The table below lists the density and mean nearest-neighbour distance of 12 crystals of space group Pm-3m that contain oxygen, as calculated with PET-OMAD-S in UPET 0.3.1. The mean atomic mass listed in the table is obtained from the formula and not from the calculations.

\begin{tabular}{lrrr}
\hline
crystal & density (g/cm³) & mean atomic mass (u) & mean nearest-neighbour distance (Å) \\
\hline
Li8SO3 & 1.94 & 11.30 & 2.0895 \\
Na8S3O & 1.98 & 24.67 & 2.6223 \\
Na3BrO & 2.90 & 32.97 & 2.4653 \\
CaMg3O4 & 3.45 & 22.12 & 2.1993 \\
Sc3AlO & 3.62 & 35.57 & 2.3489 \\
Ca4Se3O & 3.76 & 51.65 & 2.8371 \\
Sr4SO3 & 4.53 & 53.82 & 2.7017 \\
Sr4Se3O & 4.61 & 75.42 & 3.0058 \\
Ca3PbO & 5.17 & 68.69 & 2.5972 \\
Zn4S3O & 5.39 & 46.71 & 2.4329 \\
MgCd3O4 & 7.18 & 53.19 & 2.3090 \\
CdHg3O4 & 11.69 & 97.27 & 2.3997 \\
\hline
\end{tabular}

In general, crystals with a higher density also have a higher mean atomic mass, although the relation is not strict. This does not hold for Zn4S3O and Sr4SO3. The density is 5.39 g/cm³ for Zn4S3O and 4.53 g/cm³ for Sr4SO3, whereas the mean atomic mass is 46.71 u for Zn4S3O and 53.82 u for Sr4SO3, so that the mean atomic mass of Zn4S3O is lower. Sr4SO3 is less dense than Zn4S3O although its atoms are heavier. The reason is that they take up more room, with a volume per atom of 19.72 Å³ against 14.40 Å³. The highest density in the table belongs to CdHg3O4 (11.69 g/cm³). The lowest belongs to Li8SO3 (1.94 g/cm³).